## Minimum direct gap and effective hole mass for a set of crystals that contain caesium

For 6 crystals that contain caesium, the minimum direct gap and effective hole mass were calculated with LDA using VASP 6.6.1, and the results are collected in the table below. The calculations were performed on crystal structures that had first been relaxed with PBE.

```
crystal       structure  minimum direct gap (eV)  hole mass (mₑ)
CsSrCl3              P1                      4.8           2.076
Cs2LiSbBr6         Amm2                      0.5           1.503
CsS2O6             R-3m                      0.8           0.838
CsAlH4           Cmc2_1                      2.5           0.680
CsCdI2Cl           Pmmm                      1.5           0.595
Cs2Au2Br3Cl3       Fmm2                      0.9           0.297
```

For the crystals considered here, the minimum direct gap and the effective hole mass vary largely independently of each other.